Calculated surface energy, work function and density of states near the Fermi level for films with (110) faces

For 16 films with (110) faces, I calculated surface energy, work function and density of states near the Fermi level with PBEsol in GPAW, and the table collects them.

| crystal | crystal structure | film | surface energy (J/m²) | work function (eV) | DOS within 0.2 eV of the Fermi level (states/eV per atom) |
|---|---|---|---|---|---|
| LiIn2Ru(110) | Heusler | 6.8 Å | 1.124 | 4.35 | 0.6 |
| Co(110) | fcc | 8.6 Å | 2.897 | 4.57 | 1.1 |
| Ca(110) | fcc | 17.4 Å | 0.598 | 2.86 | 1.3 |
| MnRh(110) | CsCl type | 4.2 Å | 2.226 | 4.73 | 1.3 |
| Mg2ZnPd(110) | P4/mmm | 6.8 Å | 1.056 | 4.08 | 0.3 |
| GaFe3(110) | Fm-3m | 6.0 Å | 2.248 | 4.81 | 0.9 |
| MnFe3(110) | P4/mmm | 7.8 Å | 3.041 | 5.00 | 1.2 |
| TiNb(110) | I4_1/amd | 6.8 Å | 2.085 | 4.65 | 1.6 |
| Ta(110) | bcc | 16.3 Å | 2.614 | 4.83 | 1.3 |
| AlCu(110) | P4/mmm | 5.9 Å | 1.284 | 4.43 | 0.4 |
| Li2AlAg(110) | F-43m | 8.8 Å | 0.975 | 3.96 | 0.3 |
| Ga3Co2Ir(110) | P4/mmm | 4.1 Å | 1.783 | 4.86 | 1.4 |
| BeNi(110) | CsCl type | 5.5 Å | 2.587 | 5.16 | 0.4 |
| TiAlNiRu(110) | P4mm | 10.7 Å | 2.081 | 4.57 | 0.4 |
| WMoSi4(110) | Imma | 7.8 Å | 2.784 | 4.87 | 0.4 |
| Sc2ZnPb(110) | P4/mmm | 4.9 Å | 0.982 | 3.98 | 0.9 |

Mostly, the crystals with a higher surface energy also show a larger work function. Co(110) goes against this: its surface energy is higher than that of Ga3Co2Ir(110) (2.897 J/m² against 1.783 J/m²), yet its work function is smaller, 4.57 eV against 4.86 eV. For Ca(110) the work function is 2.86 eV, the smallest in the set, whereas BeNi(110) reaches 5.16 eV, the largest.